For 8 crystals of two elements, the density of states near the Fermi level and density were calculated with r2SCAN+D3(BJ) in GPAW 26.7.0 and collected in the table below.

<table>
<tr><th>crystal</th><th>DOS within 0.2 eV of the Fermi level (states/eV per atom)</th><th>density (g/cm³)</th></tr>
<tr><td>Cd2Si (antifluorite)</td><td>0.19</td><td>6.5</td></tr>
<tr><td>AlP (rock salt)</td><td>0.28</td><td>3.0</td></tr>
<tr><td>CuO2 (R-3m)</td><td>0.89</td><td>5.5</td></tr>
<tr><td>CuS2 (R-3m)</td><td>0.59</td><td>4.4</td></tr>
<tr><td>BeTe (NiAs type)</td><td>0.14</td><td>6.0</td></tr>
<tr><td>Mo2N (R-3m)</td><td>0.53</td><td>9.6</td></tr>
<tr><td>PdSe2 (CdI2 type)</td><td>0.38</td><td>7.4</td></tr>
<tr><td>GaAg (CsCl type)</td><td>0.35</td><td>8.7</td></tr>
</table>

Between the density and the density of states near the Fermi level, the table revealed no consistent tendency. Of the crystals listed, Mo2N had the highest density, 9.6 g/cm³, and AlP had the lowest density, 3.0 g/cm³.